Table of electron affinity, ionisation energy and surface energy for films with (001) faces

The table below gives the electron affinity, ionisation energy and surface energy for 12 films with (001) faces, all of them calculated with LDA in CP2K.

```
crystal	crystal structure	film	electron affinity (eV)	ionisation energy (eV)	surface energy (J/m²)
SnO2(001)	Fd-3m	6.7 Å	5.56	6.7	1.089
AlGaInN3(001)	P2_1	9.8 Å	4.69	6.4	2.191
CaMoO4(001)	I4_1/a	5.7 Å	4.09	7.6	0.696
Ti2C(001)	Fd-3m	4.3 Å	3.92	4.0	2.289
ScInN2(001)	I4_1/amd	9.1 Å	3.88	4.1	1.233
PbS(001)	rock salt	17.5 Å	3.78	4.6	0.326
LaAs2(001)	P2_1/c	20.3 Å	3.58	3.6	1.152
Sc2InN3(001)	Immm	9.6 Å	3.46	4.1	2.950
YN(001)	rock salt	9.6 Å	3.44	3.5	1.290
MgF2(001)	rutile	4.6 Å	2.16	7.6	1.430
MgO(001)	rock salt	4.2 Å	1.90	5.6	1.194
KCl(001)	rock salt	15.6 Å	1.40	6.4	0.200
```

Of the crystals in the table, SnO2(001) has the largest electron affinity, 5.56 eV, and KCl(001) has the smallest, 1.40 eV. The electron affinities and ionisation energies in the table do not vary together in any evident manner.